For 9 crystals with the hcp structure, we calculated density, longitudinal speed of sound, lattice parameter c and elastic constant C44 with r2SCAN, using VASP. The results are given in the following table.

```
crystal  density (g/cm³)  longitudinal speed of sound (km/s)  c (Å)  C44 (GPa)
Ru                 12.44                               7.091  4.264        201
Rh                 12.37                               5.892  4.352         77
Co                  9.25                               5.943  4.016         86
Ir                 22.24                               5.125  4.436        104
Fe                  9.39                               7.888  3.848        181
Sc                  2.99                               5.556  5.189         24
Au                 18.59                               3.136  4.876         20
Hf                 13.33                               3.861  5.030         64
Re                 21.03                               5.501  4.464        166
```

When the crystals are compared pairwise, the one with the higher elastic constant C44 mostly has the smaller lattice parameter c. Not every pair follows the rule. For Re the elastic constant C44 is 166 GPa and for Rh it is 77 GPa, yet the lattice parameter c of Re (4.464 Å) is larger than that of Rh (4.352 Å). At the upper end of the elastic constant C44 column stands Ru with 201 GPa. At the lower end stands Au with 20 GPa.